# Crystals that contain magnesium: effective hole mass and volume per atom

Below you'll find effective hole mass and volume per atom for 17 crystals that contain magnesium. These are calculated values. I used the unnamed code with r2SCAN+rVV10.

```
crystal,hole mass (mₑ),volume per atom (Å³)
Cs2MgPbBr6 (Pmm2),0.2,36.13
Mg2CdHg2Te5 (C222_1),0.2,34.15
MgZn4Te5 (I-4m2),0.3,29.12
Mg2ZnCd3Se5S (P3m1),0.4,26.03
Mg2Zn3CdSe3S3 (P31m),0.5,22.85
MgGa2Se4 (R-3m),0.7,24.01
MgHgI4 (P-4m2),0.8,40.14
MgCd2Pb3O6 (Imm2),1.1,17.57
MgSc2Se4 (R-3m),1.2,27.36
MgSnS2 (P4/nmm),1.2,25.97
MgCdH4O4 (C2/m),1.2,8.79
MgPbO2 (P4mm),1.2,17.54
Mg4Cd3O7 (C2/m),1.2,10.98
SrMgMoPbO6 (I-4),1.3,12.31
CaMgCl4 (C2/m),1.4,24.82
Mg5CdPb6O12 (I4mm),1.4,17.57
MgTiO3 (R3c),1.9,10.12
```

There is a rough inverse trend. A larger volume per atom mostly comes with a smaller effective hole mass. It doesn't hold for every pair. MgSc2Se4 has a volume per atom of 27.36 Å³ and Mg2Zn3CdSe3S3 one of 22.85 Å³. Still, the effective hole mass of MgSc2Se4 (1.2 mₑ) is larger than that of Mg2Zn3CdSe3S3 (0.5 mₑ). Compare Mg2ZnCd3Se5S and MgSnS2. Their volumes per atom are close, 26.03 Å³ and 25.97 Å³. Their effective hole masses, 0.4 mₑ and 1.2 mₑ, are clearly apart. Group the crystals by whether they contain zinc. The 3 that do have a mean effective hole mass of 0.4 mₑ. The others come to 1.1 mₑ. These calculations do not show whether all of these crystals can be made. Some exist only on paper.